Below are density of states near the Fermi level and defect formation energy of 12 point defects in crystals that contain hafnium. All values were calculated in Quantum ESPRESSO with PBE.

| crystal | crystal structure | defect | DOS within 0.4 eV of the Fermi level (states/eV per atom) | defect formation energy (eV) |
|---|---|---|---|---|
| Hf3NbN4 | Pm-3m | N vacancy (next to 6 Hf), cell of 31 atoms | 0.39 | 3.1 |
| Hf | fcc | C interstitial, cell of 28 atoms | 1.34 | -2.0 |
| Zr4HfC2N3 | R3m | H interstitial, cell of 31 atoms | 0.26 | 1.3 |
| HfTiB2 | P2_1/m | Ti vacancy, cell of 31 atoms | 0.56 | 4.7 |
| YZr2Hf | P3m1 | Hf interstitial, cell of 49 atoms | 1.11 | 2.7 |
| HfWN2 | P-6 | W vacancy (6-fold site), cell of 35 atoms | 0.25 | 2.6 |
| Zr2HfN3 | P-3m1 | N vacancy (site 2 of 4), cell of 35 atoms | 0.29 | 3.2 |
| HfTiN2 | Cmmm | Ti vacancy (site 2 of 2), cell of 23 atoms | 0.32 | 2.2 |
| ZrHf2CN2 | Imm2 | C vacancy, cell of 29 atoms | 0.28 | 1.9 |
| Hf2TiN3 | P-3m1 | N vacancy (site 1 of 4), cell of 47 atoms | 0.35 | 2.5 |
| ZrHfTiN3 | P3m1 | Ti-on-Hf antisite, cell of 24 atoms | 0.38 | 0.1 |
| HfSi | Pnma | Hf vacancy, cell of 31 atoms | 0.37 | 3.4 |

Of all entries, the C interstitial in Hf has the highest density of states near the Fermi level and the W vacancy in HfWN2 the lowest density of states near the Fermi level, at 1.34 states/eV per atom and 0.25 states/eV per atom. The density of states near the Fermi level does not follow the defect formation energy in any clear way here. Mean density of states near the Fermi level: 0.32 states/eV per atom for the 8 crystals that contain nitrogen, 0.85 states/eV per atom for the rest.